Calculations with PET-OMat-S, run in UPET, supplied the elastic constants C33 of the 12 crystals that contain hafnium collected in the table below. The mean atomic mass does not come from the calculations at all but simply from the composition in the formula.

| crystal | structure | C33 (GPa) | mean atomic mass (u) |
|---|---|---|---|
| HfTi2CN2 | P3m1 | 451.56 | 52 |
| Hf2Cr3N5 | I4/mmm | 416.74 | 58 |
| HfNb4C5 | R-3m | 451.31 | 61 |
| HfTiN2 | P-3m1 | 505.04 | 64 |
| Hf5SiN8 | I-4 | 186.80 | 74 |
| HfTaNb2N4 | P-6m2 | 569.32 | 75 |
| Hf2NbCN2 | P3m1 | 395.50 | 82 |
| ZrHfTi2Mo8 | P3m1 | 265.42 | 94 |
| Hf3CN2 | P-3m1 | 423.07 | 96 |
| HfZnGa | P-62m | 140.91 | 105 |
| Hf4In2CN | P-3m1 | 223.92 | 121 |
| Zr3Hf2In | P-6m2 | 179.79 | 124 |

At one end of the range stands HfTaNb2N4, whose elastic constant C33 of 569.32 GPa is the highest here. At the other end is HfZnGa, with 140.91 GPa. There is a general trend linking the two properties. Crystals whose mean atomic mass is higher mostly have an elastic constant C33 that is lower. HfTaNb2N4 and Hf2Cr3N5 go against the tendency: HfTaNb2N4 has the higher mean atomic mass of the two (75 u against 58 u), while its elastic constant C33 is higher (569.32 GPa against 416.74 GPa). Calculations of this kind cannot tell whether all of these crystals can actually be made, and some of them exist only on paper.